For 8 crystals that contain sulfur, mean nearest-neighbour distance and Young's modulus were computed with PET-OMat-S, using UPET 0.3.1, and are collected below.

```
crystal      structure  mean nearest-neighbour distance (Å)  Young's modulus (GPa)
Hg5Se3S2         I-4m2                                 2.65                  40.61
SrAlGaS4        P4/nbm                                 2.40                  50.32
Sr3Nb2S7          C2/m                                 2.60                  70.24
TiMo2SnS8         C2/m                                 2.44                  62.27
Ni6SiS2           I4mm                                 2.28                 161.65
MgCdS2            P3m1                                 2.50                  49.04
PdPt3S4           Fmmm                                 2.34                  83.49
Sn2Pb6Se5S3         Pm                                 2.95                  40.30
```

The highest Young's modulus in the table belongs to Ni6SiS2 (161.65 GPa), the lowest Young's modulus to Sn2Pb6Se5S3 (40.30 GPa). There is a general tendency for a larger mean nearest-neighbour distance to come with a lower Young's modulus. An exception is Sr3Nb2S7 against SrAlGaS4. Its mean nearest-neighbour distance is larger (2.60 Å against 2.40 Å), yet its Young's modulus is higher (70.24 GPa against 50.32 GPa). Caveat: calculations of this kind say nothing about whether each of these crystals can be made. Some exist only on paper.